### Table of volume per atom, density and formation energy for crystals that contain germanium

The table holds volume per atom, density and formation energy for 9 crystals that contain germanium. The values come from PBEsol calculations run in SIESTA. No calculation lies behind the mean atomic mass. The formula fixes it.

\begin{tabular}{lrrrrr}
\hline
crystal & structure & volume per atom (Å³) & density (g/cm³) & mean atomic mass (u) & formation energy (eV/atom) \\
\hline
Si3Ge3PbC & Cm & 20.08 & 5.390 & 65 & 0.27 \\
Ge3Sn4Pb3 & Imm2 & 33.56 & 6.503 & 131 & 0.18 \\
GeSnPb & Imm2 & 33.29 & 6.626 & 133 & 0.17 \\
Mg3Si2GeSb6 & P31m & 31.41 & 4.107 & 78 & 0.11 \\
Ge3Sn & Pmn2\_1 & 26.22 & 5.330 & 84 & 0.04 \\
GeTe & WC type & 26.38 & 6.302 & 100 & 0.04 \\
Ge2SnTe2Se & P-3m1 & 26.63 & 6.216 & 100 & -0.21 \\
V4Si3Ge & Pmmm & 13.06 & 5.734 & 45 & -0.32 \\
Sr2Cu2SiGe & Pmm2 & 22.40 & 4.980 & 67 & -0.39 \\
\hline
\end{tabular}

As a rule, a higher mean atomic mass goes with a higher density, though not in every case. Mg3Si2GeSb6 goes against this: its mean atomic mass is higher than that of V4Si3Ge (78 u against 45 u), yet its density is lower (4.107 g/cm³ against 5.734 g/cm³). Although the atoms of Mg3Si2GeSb6 are heavier, it is less dense than V4Si3Ge, since each atom occupies more volume, 31.41 Å³ against 13.06 Å³. Density ranges from 4.107 g/cm³ for Mg3Si2GeSb6 to 6.626 g/cm³ for GeSnPb.